### Calculated mean nearest-neighbour distance, ionisation energy, electron affinity and band gap of sheets that contain bismuth

Listed below are the mean nearest-neighbour distance, ionisation energy, electron affinity and band gap of 8 sheets that contain bismuth. All values were calculated with RPBE+D3 in VASP.

| crystal | form | mean nearest-neighbour distance (Å) | ionisation energy (eV) | electron affinity (eV) | band gap (eV) |
|---|---|---|---|---|---|
| Bi2Sb2Te3SeS2 | single layer | 2.841 | 5.273 | 4.57 | 0.7 |
| BiSbTe3 | single layer | 3.079 | 5.090 | 4.29 | 0.8 |
| AgBiCl4 | single layer | 2.755 | 6.598 | 4.57 | 2.0 |
| Bi2Te3 | parallel, Te over a deeper Te | 3.122 | 5.050 | 4.38 | 0.7 |
| LiBiCl4 | single layer | 2.705 | 7.504 | 4.51 | 3.0 |
| Bi2Sb2Te3Se3 | single layer | 2.925 | 5.257 | 4.51 | 0.7 |
| Bi2Sb2Te3S3 | single layer | 2.830 | 5.320 | 4.58 | 0.7 |
| BiSbTeSe2 | single layer | 2.925 | 5.563 | 4.66 | 0.9 |

The crystals with a higher ionisation energy mostly also have a larger band gap. Bi2Sb2Te3S3 runs against this tendency: its ionisation energy is higher than that of BiSbTe3 (5.320 eV vs. 5.090 eV), but its band gap is smaller (0.7 eV vs. 0.8 eV). Averaged over the 5 crystals that contain antimony, the band gap is 0.8 eV. The remaining crystals average 1.9 eV.